Table of band gap and mean nearest-neighbour distance for crystals of space group Pmmn that contain germanium

The band gap and mean nearest-neighbour distance of 10 crystals of space group Pmmn that contain germanium were obtained from PBEsol calculations run in VASP, and the results are tabulated here.

| crystal | band gap (eV) | mean nearest-neighbour distance (Å) |
|---|---|---|
| ZrTiGe2 | 0.00 | 2.6450 |
| Cu3Ge | 0.00 | 2.5620 |
| HfTiGe2 | 0.00 | 2.6406 |
| ZrWGe2 | 0.00 | 2.6399 |
| HfNb3Ge4 | 0.00 | 2.6449 |
| K3AuGe4 | 0.72 | 2.8309 |
| Rb3AuGe4 | 0.84 | 2.8844 |
| Cs3AuGe4 | 0.87 | 2.9449 |
| HfGeO4 | 1.18 | 1.9372 |
| Hf2GeSnO8 | 2.09 | 1.9735 |

Sorting the crystals by band gap did not bring the mean nearest-neighbour distances into any clear order.